**Table of outward shift of the neighbours and gap between filled and empty levels for oxygen vacancies**

Here we compare 14 oxygen vacancies. We calculate their outward shift of the neighbours and gap between filled and empty levels with PBEsol, using VASP.

```
crystal     crystal structure                                                                            defect  mean outward shift of neighbours (Å)  gap between filled and empty levels (eV)
CdMoSiO6                 P312                                                       O vacancy, cell of 26 atoms                                 0.280                                       0.0
WO3                    P4/mmm  O vacancy (site 2 of 2), +2% biaxial strain in the (001) plane, cell of 31 atoms                                 0.127                                       0.0
NbAlO4               P2_12_12                               O vacancy (next to 1 Al and 2 Nb), cell of 23 atoms                                 0.057                                       0.1
GeSnO4                 Pmn2_1                                        O vacancy (next to 3 Ge), cell of 23 atoms                                -0.002                                       0.3
Li2TaNbO6                  R3                                         O vacancy (site 2 of 2), cell of 39 atoms                                 0.053                                       0.4
CaZnO2                   P3m1                                         O vacancy (site 1 of 6), cell of 35 atoms                                -0.009                                       0.8
Mg2Ga3InO8               R-3m                         O vacancy (next to 2 Ga, 1 In and 1 Mg), cell of 27 atoms                                -0.035                                       1.4
MgZnO2                 P4/mmm                               O vacancy (next to 2 Mg and 4 Zn), cell of 31 atoms                                -0.065                                       1.8
CaSbAsO6                 P312                                                       O vacancy, cell of 26 atoms                                -0.009                                       2.0
Li6SbAsO8                  P2                                        O vacancy (next to 1 As), cell of 31 atoms                                -0.074                                       2.7
SiGeO4                   Pmmm                               O vacancy (next to 1 Ge and 2 Si), cell of 35 atoms                                -0.181                                       3.0
HfTiSi2O8                  P3                                         O vacancy (site 3 of 4), cell of 35 atoms                                -0.309                                       3.0
NaLiAl2O4                C2/m                                         O vacancy (6-fold site), cell of 31 atoms                                 0.014                                       3.3
HfSi3O8                    C2                                         O vacancy (site 2 of 4), cell of 23 atoms                                -0.347                                       4.8
```

Crystals with a larger outward shift of the neighbours mostly have a smaller gap between filled and empty levels. Compare the O vacancy in NaLiAl2O4 and the O vacancy in MgZnO2. The outward shift of the neighbours of the O vacancy in NaLiAl2O4 is larger, 0.014 Å against -0.065 Å, but its gap between filled and empty levels is larger: 3.3 eV against 1.8 eV. The mean outward shift of the neighbours comes to -0.139 Å for the 4 crystals that contain silicon, against 0.006 Å for the rest.